Crystals that contain oxygen: formation energy, volume per atom, effective electron mass and band gap

For 7 crystals that contain oxygen, the formation energy, volume per atom, effective electron mass and band gap were calculated with PBEsol in VASP. The values are given below.

```
crystal        structure  formation energy (eV/atom)  volume per atom (Å³)  electron mass (mₑ)  band gap (eV)
LaScAl4Bi2O12      P-42m                     -2.7393                 10.41               0.430          2.531
LaAl2BiO6           Imm2                     -2.8286                 10.80               0.350          2.893
Ba3HfTi2O9          P4mm                     -3.2965                 13.25               0.623          1.744
BaScAlB2O7            R3                     -2.9623                 16.02               0.574          4.580
RbTiAgO3            C2/c                     -2.0212                 16.12               0.662          1.794
SrTaPbBiO6            Cm                     -2.1342                 16.54               0.796          1.946
BaHfCl2O2           P4mm                     -2.6994                 18.72               0.757          1.996
```

The effective electron mass ranges from 0.350 mₑ for LaAl2BiO6 to 0.796 mₑ for SrTaPbBiO6. A larger volume per atom tends to go with a larger effective electron mass, though not in every case. LaAl2BiO6 and LaScAl4Bi2O12 run against this. LaAl2BiO6 has the larger volume per atom (10.80 Å³ against 10.41 Å³), but its effective electron mass, 0.350 mₑ, is smaller than the 0.430 mₑ of LaScAl4Bi2O12. Averaged over the 3 crystals that contain aluminium, the effective electron mass is 0.451 mₑ. Over the remaining crystals it is 0.710 mₑ.